Table of volume per atom and density for crystals that contain silicon

The table lists the volume per atom and density of 18 crystals that contain silicon, calculated with optB86b-vdW in VASP.

| crystal | volume per atom (Å³) | density (g/cm³) |
|---|---|---|
| SiPb3 (R3m) | 36.054 | 7.481 |
| Si3Ge5 (Amm2) | 23.694 | 3.919 |
| SiGe5 (Imm2) | 23.209 | 4.665 |
| CdSiAsP (I2_12_12_1) | 22.806 | 4.485 |
| SiGe (Pm) | 21.909 | 3.817 |
| HfTiSiGe (Pmmm) | 16.786 | 8.089 |
| YOs2ReSi2 (Cmmm) | 16.409 | 12.005 |
| HfTi3Si2Ge2 (Pm) | 16.034 | 6.777 |
| ZrHfRe2Si2 (P-62m) | 15.871 | 12.177 |
| Si2GeC (R3m) | 15.167 | 3.854 |
| Pt3IrSi4 (Pm) | 14.973 | 12.335 |
| K2SiF6 (Fm-3m) | 14.335 | 2.835 |
| AgSiB (P6_3/mmc) | 14.140 | 5.745 |
| Ni2RuSi6 (Immm) | 13.846 | 5.157 |
| TiWSi4 (F222) | 13.812 | 6.894 |
| Li2SiN2 (I4/mmm) | 13.796 | 1.685 |
| V3Si (Pm-3n) | 12.769 | 5.882 |
| Ni5SiAs (P4/mmm) | 11.783 | 7.982 |

The data give no sign of a clear connection between density and volume per atom. Density follows from two quantities: the mean atomic mass and the volume per atom. Dividing the first, in u, by the second, in Å³, and multiplying by 1.6605 yields g/cm³. The volume per atom ranges from 11.783 Å³ for Ni5SiAs to 36.054 Å³ for SiPb3.